Computed outward shift of the neighbours, defect formation energy, maximum atomic spin moment and maximum shift of a host atom across aluminium vacancies

For 11 aluminium vacancies, the table gives outward shift of the neighbours, defect formation energy, maximum atomic spin moment and maximum shift of a host atom. The values come from PBE calculations that I run in VASP.

\begin{tabular}{lrrrrrr}
\hline
crystal & crystal structure & defect & mean outward shift of neighbours (Å) & defect formation energy (eV) & max. spin moment of an atom (μB) & max. shift of a host atom (Å) \\
\hline
AlF3 & R-3c & Al vacancy, cell of 31 atoms & -0.038 & 17.662 & 0.39 & 0.244 \\
Al2O3 & C2/m & Al vacancy (6-fold site), cell of 29 atoms & 0.216 & 12.168 & 0.43 & 0.369 \\
LuAl3O6 & R3 & Al vacancy (site 1 of 3), cell of 39 atoms & 0.197 & 10.353 & 0.39 & 0.468 \\
Al5GaN6 & Cm & Al vacancy (site 2 of 5), cell of 35 atoms & 0.207 & 9.073 & 0.46 & 0.216 \\
Al3Ga2InN6 & Cm & Al vacancy (site 1 of 3), cell of 35 atoms & 0.237 & 9.027 & 0.44 & 0.291 \\
InAlN2 & Pmc2\_1 & Al vacancy, cell of 31 atoms & 0.308 & 8.976 & 0.45 & 0.366 \\
ScAlN2 & R3m & Al vacancy, cell of 27 atoms & 0.405 & 8.185 & 0.48 & 0.473 \\
Al3GaB2N6 & Cm & Al vacancy (site 2 of 3), cell of 35 atoms & 0.095 & 7.483 & 0.50 & 0.217 \\
Al4PN3 & Pm & Al vacancy (site 4 of 4), +1.5\% biaxial strain in the (001) plane, cell of 31 atoms & 0.438 & 6.159 & 0.27 & 0.502 \\
ScAlSb2 & R3m & Al vacancy, cell of 27 atoms & -0.103 & 2.748 & 0.08 & 0.638 \\
AlFe2B2 & Cmmm & Al vacancy, cell of 24 atoms & -0.071 & 2.326 & 1.28 & 0.071 \\
\hline
\end{tabular}

The maximum atomic spin moment is largest for the Al vacancy in AlFe2B2, at 1.28 μB, and smallest for the Al vacancy in ScAlSb2, at 0.08 μB. I see a tendency for the maximum atomic spin moment to be smaller in crystals whose maximum shift of a host atom is larger. The Al vacancy in ScAlN2 and the Al vacancy in AlF3 go against this: the Al vacancy in ScAlN2 has the larger maximum shift of a host atom (0.473 Å against 0.244 Å), yet its maximum atomic spin moment is larger, 0.48 μB against 0.39 μB. The defect energies are for neutral defects, with atoms exchanged with the pure elements.